For 7 point defects in crystals that contain tin I ran rVV10 calculations in the unnamed code. The table shows the resulting maximum gap near the Fermi level, change in volume per atom, substitution energy and distance to the site's neighbours.

```
crystal,crystal structure,defect,max. gap near the Fermi level (eV),change in volume (%),substitution energy (eV),mean distance to neighbours (Å)
GeSnSe2,Pmn2_1,"As-doped, cell of 32 atoms",0.524,-0.8,1.3,2.617
Ge3SnSe3S,Pm,"As-doped, cell of 32 atoms",0.419,-0.7,1.4,2.675
GeSnBi4Te8,C2/m,"P-doped, cell of 28 atoms",0.432,-2.2,1.1,2.783
SnSb2Te2Se2,R3m,"Al-doped, cell of 28 atoms",0.314,-0.6,0.1,2.451
SnS2,P6_3mc,"Be-doped, cell of 24 atoms",0.776,0.4,0.4,2.557
Pt2Sn3S10,C2/m,"Cl-doped, cell of 45 atoms",0.779,-0.1,-0.3,2.801
GeSnI2Br2,P2/m,"Bi-doped, cell of 24 atoms",1.261,0.6,1.3,3.193
```

The distance to the site's neighbours and the maximum gap near the Fermi level follow each other fairly well: a larger distance to the site's neighbours mostly means a larger maximum gap near the Fermi level, with some exceptions. One case that doesn't fit is As-doped Ge3SnSe3S compared with Be-doped SnS2. The distance to the site's neighbours of As-doped Ge3SnSe3S is 2.675 Å and that of Be-doped SnS2 is 2.557 Å, but the maximum gap near the Fermi level of As-doped Ge3SnSe3S (0.419 eV) is smaller than the 0.776 eV of Be-doped SnS2. The defects are neutral, and their energies refer to atoms exchanged with the pure elements.